Values of product of resistivity and mean free path and Drude plasma energy for a set of crystals that contain zirconium

Here we have 6 crystals that contain zirconium. For each one the table gives the product of resistivity and mean free path and Drude plasma energy. These are calculated values, from RPBE runs in VASP.

```
crystal	resistivity × mean free path (×10⁻¹⁶ Ω m²)	Drude plasma energy (eV)
ZrRu (CsCl type)	17.994	4.53
ZrOs (CsCl type)	19.306	4.72
ZrB2 (P6/mmm)	23.015	4.38
ZrN (rock salt)	6.772	8.60
ZrC (rock salt)	32.352	3.13
ZrHfC2 (P4/mmm)	31.821	3.14
```

Which crystal has the largest product of resistivity and mean free path? It is ZrC, at 32.352 ×10⁻¹⁶ Ω m². The smallest belongs to ZrN, at 6.772 ×10⁻¹⁶ Ω m². A rough rule holds in this set. A larger product of resistivity and mean free path tends to come with a lower Drude plasma energy. Treat it as a tendency only. Not every pair follows the trend. For ZrOs the product of resistivity and mean free path is 19.306 ×10⁻¹⁶ Ω m² and the Drude plasma energy is 4.72 eV. For ZrRu they are 17.994 ×10⁻¹⁶ Ω m² and 4.53 eV. So ZrOs has the larger product of resistivity and mean free path, but its Drude plasma energy is higher.